The table that follows reports the lattice parameter c and lattice parameter b of 12 crystals of space group Amm2 that contain oxygen, each calculated with LDA in Quantum ESPRESSO.

| crystal | c (Å) | b (Å) |
|---|---|---|
| BaTiO3 | 5.62 | 5.60 |
| KNbO3 | 5.62 | 5.61 |
| Sr2ScNbO6 | 5.68 | 5.66 |
| Sr2HfTiO6 | 5.68 | 5.64 |
| RbNbO3 | 5.71 | 5.70 |
| BaSrZr2O6 | 5.85 | 5.83 |
| SrZrO3 | 5.86 | 5.78 |
| BaZr2PbO6 | 5.91 | 5.84 |
| ZrGeO3 | 6.00 | 5.76 |
| MgZrO3 | 6.35 | 5.61 |
| Sr2LaNbO6 | 6.71 | 6.23 |
| ZrTiPb2O6 | 8.25 | 7.94 |

Crystals with a larger lattice parameter c tend to have a larger lattice parameter b as well. The trend does not hold for MgZrO3 and BaSrZr2O6. Although the lattice parameter c of MgZrO3, 6.35 Å, is larger than that of BaSrZr2O6, 5.85 Å, its lattice parameter b is smaller, at 5.61 Å against 5.83 Å.